Values of electron affinity, minimum direct gap and ionisation energy for films that contain gallium

The table lists 9 films that contain gallium together with their electron affinity, minimum direct gap and ionisation energy. All values were calculated with r2SCAN in VASP 6.6.1. These results rest on structures relaxed with PBEsol, which is another method than the one used here.

```
crystal             crystal structure    film  electron affinity (eV)  minimum direct gap (eV)  ionisation energy (eV)
AlGaInN3(100)                    C2/m   7.5 Å                     6.3                      0.3                   6.522
Al4GaP5(11-20)                    R3m   5.8 Å                     5.1                      0.7                   5.789
Al2GaAsP2(100)                   Imm2  11.7 Å                     4.3                      1.7                   5.727
Ga2PN(11-20)                     P3m1   7.0 Å                     4.1                      1.4                   5.514
AlGa2In2P5(11-20)                 R3m   7.9 Å                     4.0                      1.9                   5.640
Ga2In3As2P3(11-20)                R3m   8.2 Å                     3.9                      1.7                   5.385
NaGaTe2(101)                   I4/mcm   7.8 Å                     3.8                      1.5                   5.184
AlGa4P5(100)                    I-4m2   3.9 Å                     3.7                      2.3                   5.905
NbGaO4(001)                      C2/m  12.6 Å                     3.4                      4.0                   7.205
```

Most crystals with a larger minimum direct gap have a smaller electron affinity. This is a tendency, not a strict rule. Not every pair fits. Compare AlGa2In2P5(11-20) (minimum direct gap 1.9 eV, electron affinity 4.0 eV) with NaGaTe2(101) (minimum direct gap 1.5 eV, electron affinity 3.8 eV). The minimum direct gap is larger for AlGa2In2P5(11-20), and yet the electron affinity is larger. The minimum direct gap is largest for NbGaO4(001) (4.0 eV) and smallest for AlGaInN3(100) (0.3 eV).